Below are the calculated density, elastic constant C11, Young's modulus and bulk modulus of 7 crystals that contain germanium. All values were obtained with GFN1-xTB in tblite 0.8.0.

| crystal | structure | density (g/cm³) | C11 (GPa) | Young's modulus (GPa) | bulk modulus (GPa) |
|---|---|---|---|---|---|
| Ge7Pb | P3m1 | 5.7 | 91 | 61.82 | 61.53 |
| Si6GePb | P3m1 | 3.8 | 99 | 68.70 | 64.68 |
| Ge4Sn | I-4m2 | 5.3 | 106 | 74.29 | 67.58 |
| TaSi3Ge4 | P-4m2 | 5.1 | 98 | 31.64 | 77.76 |
| GeSn | P-3m1 | 5.6 | 65 | 35.83 | 54.66 |
| TaSi4Ge5 | I-4m2 | 4.8 | 110 | 45.91 | 78.44 |
| Si4GeSn | I-4m2 | 3.5 | 129 | 84.96 | 78.51 |

- As a rule, though with exceptions, the crystals with a higher density have a lower elastic constant C11.
- Ge7Pb and GeSn run against this tendency: Ge7Pb has the higher density (5.7 g/cm³ against 5.6 g/cm³), yet its elastic constant C11 is higher (91 GPa against 65 GPa).
- Ge7Pb shows the highest density, 5.7 g/cm³, while Si4GeSn shows the lowest density, 3.5 g/cm³.
- Averaged over the 4 crystals that contain silicon, the density is 4.3 g/cm³, against 5.5 g/cm³ for the rest.